### Gap between filled and empty levels and substitution energy of zinc-doped crystals that contain tellurium: calculated values

For 8 zinc-doped crystals that contain tellurium, the gap between filled and empty levels and substitution energy were calculated with r2SCAN, using VASP. The results are collected in the following table.

```
crystal,crystal structure,defect,gap between filled and empty levels (eV),substitution energy (eV)
SrTe,rock salt,"Zn-doped, cell of 32 atoms",2.00,4.190
Mg3TeS2,P3m1,"Zn-doped, cell of 24 atoms",1.92,0.913
AlGaAg2Te4,I-4,"Zn-doped, cell of 32 atoms",0.00,0.816
PbTe,rock salt,"Zn-doped, cell of 32 atoms",1.04,0.592
In2SnTe,I-42d,"Zn-doped, cell of 32 atoms",0.00,0.581
Cd2HgTe3,Pm,"Zn-doped, cell of 24 atoms",0.50,0.079
Cu2HgSnTe4,I-42m,"Zn-doped, cell of 32 atoms",0.00,-0.626
Hg2TeSe,R3m,"Zn-doped, cell of 28 atoms",0.00,-0.918
```

Crystals with a higher substitution energy tended to have a larger gap between filled and empty levels as well. This did not hold for Zn-doped AlGaAg2Te4 and Zn-doped Cd2HgTe3. The substitution energy of Zn-doped AlGaAg2Te4 was higher (0.816 eV against 0.079 eV), while its gap between filled and empty levels was smaller (0.00 eV against 0.50 eV). The substitution energy of Zn-doped PbTe, 0.592 eV, lay close to that of Zn-doped In2SnTe, 0.581 eV. Their gap between filled and empty levels, on the other hand, was clearly different: 1.04 eV against 0.00 eV. Averaged over the 3 crystals that contain mercury, the substitution energy came to −0.488 eV, against 1.418 eV for the remaining crystals.

Only neutral defects were considered, with energies defined for exchange of atoms with the pure elements.